Screening results: maximum zone-centre phonon frequency without LO shift, minimum optical phonon frequency and density for crystals that contain oxygen

The table below lists the maximum zone-centre phonon frequency without LO shift, minimum optical phonon frequency and density of 7 crystals that contain oxygen, all calculated with MACE-MPA-0 in MACE 0.3.16.

| crystal | structure | max. phonon at Γ, no LO shift (cm⁻¹) | min. optical phonon at Γ (cm⁻¹) | density (g/cm³) |
|---|---|---|---|---|
| SrZr3O6 | P4/mmm | 742.68 | −216.81 | 5.2 |
| KLaNbRuO6 | F-43m | 728.47 | −165.11 | 6.0 |
| BaZr2SnO6 | Amm2 | 693.28 | −86.65 | 5.8 |
| HfTi2NbO8 | Pm | 690.56 | −50.91 | 5.9 |
| Mg2SnO4 | spinel | 673.09 | 140.25 | 4.7 |
| ZrNb2GeO8 | I-42m | 667.11 | 96.26 | 6.0 |
| NaBiO2 | C2/c | 439.40 | 80.71 | 6.9 |

As a rule, though not without exceptions, a crystal with a higher minimum optical phonon frequency in this table has a lower maximum zone-centre phonon frequency without LO shift. An exception to this trend shows up with Mg2SnO4 and NaBiO2. Although Mg2SnO4 has the higher minimum optical phonon frequency of the two (140.25 cm⁻¹ against 80.71 cm⁻¹), its maximum zone-centre phonon frequency without LO shift is higher, at 673.09 cm⁻¹ against 439.40 cm⁻¹. SrZr3O6 stands out with the highest maximum zone-centre phonon frequency without LO shift in the table (742.68 cm⁻¹), and NaBiO2 has the lowest maximum zone-centre phonon frequency without LO shift (439.40 cm⁻¹). Negative values in this table of phonon frequencies are imaginary frequencies, listed with a minus sign by convention. Where they appear, the structure is not stable as given. Keep in mind that these calculations say nothing about whether every crystal here can be made. Some are known only on paper.